Calculated band gap, effective electron mass and effective hole mass for crystals that contain tellurium

Here are 8 crystals that contain tellurium, each with its band gap, effective electron mass and effective hole mass. None of these numbers is measured. They come from optB88-vdW calculations that I ran in CP2K. I used crystal structures that had already been relaxed with PBE+D3(BJ).

| crystal | band gap (eV) | electron mass (mₑ) | hole mass (mₑ) |
|---|---|---|---|
| Hf3TeSe2S3 (P31m) | 0.40 | 0.50 | 0.3 |
| MgCdTe2 (R3m) | 1.20 | 0.14 | 0.4 |
| CdMoTeO6 (P-42_1m) | 3.05 | 1.59 | 1.9 |
| CdPbTe2 (R3m) | 0.64 | 0.32 | 0.4 |
| Bi2Sb2Te4SeS (Cm) | 0.34 | 0.18 | 0.1 |
| In6TeSe4S (Cm) | 0.60 | 0.19 | 0.3 |
| W4Te3S5 (Cm) | 0.68 | 0.53 | 0.9 |
| W2Te3Se (P-6m2) | 0.40 | 0.46 | 0.6 |

Crystals with a larger effective hole mass mostly turn out to have a larger band gap as well. W2Te3Se and MgCdTe2 break the pattern. With 0.6 mₑ, W2Te3Se has the larger effective hole mass (against 0.4 mₑ for MgCdTe2), while its band gap of 0.40 eV is smaller than the 1.20 eV of MgCdTe2.

Keep in mind that calculations of this sort leave open whether all of these crystals can be made, and some exist only on paper.